Below are 8 crystals of space group Cm that contain sulfur with their volume per atom, lattice parameter c, band gap and formation energy, as calculated using VASP with rVV10.

```json
[
  {"crystal": "Pd2SiGeS6", "volume per atom (Å³)": 21.59, "c (Å)": 9.070, "band gap (eV)": 1.0, "formation energy (eV/atom)": -0.527},
  {"crystal": "Hf2SeS3", "volume per atom (Å³)": 23.53, "c (Å)": 6.399, "band gap (eV)": 0.8, "formation energy (eV/atom)": -1.597},
  {"crystal": "W4Te3S5", "volume per atom (Å³)": 21.74, "c (Å)": 5.747, "band gap (eV)": 0.7, "formation energy (eV/atom)": -0.519},
  {"crystal": "W4Te5S3", "volume per atom (Å³)": 23.82, "c (Å)": 5.923, "band gap (eV)": 0.7, "formation energy (eV/atom)": -0.281},
  {"crystal": "W2Te3S", "volume per atom (Å³)": 24.94, "c (Å)": 6.052, "band gap (eV)": 0.6, "formation energy (eV/atom)": -0.164},
  {"crystal": "ZrSeS", "volume per atom (Å³)": 24.69, "c (Å)": 6.518, "band gap (eV)": 0.5, "formation energy (eV/atom)": -1.500},
  {"crystal": "TiTeS", "volume per atom (Å³)": 24.41, "c (Å)": 6.822, "band gap (eV)": 0.0, "formation energy (eV/atom)": -0.929},
  {"crystal": "TiSn2TeSeS4", "volume per atom (Å³)": 25.23, "c (Å)": 8.942, "band gap (eV)": 0.0, "formation energy (eV/atom)": -0.602}
]
```

The largest volume per atom in the table belongs to TiSn2TeSeS4 (25.23 Å³), the smallest to Pd2SiGeS6 (21.59 Å³). Volume per atom and band gap tend to move in opposite directions here, with some exceptions.

Compare W2Te3S with TiTeS. The volume per atom of W2Te3S is larger (24.94 Å³ against 24.41 Å³), yet its band gap (0.6 eV) is larger than that of TiTeS (0.0 eV). Averaged over the 3 crystals that contain selenium, the volume per atom is 24.48 Å³, against 23.30 Å³ for the rest.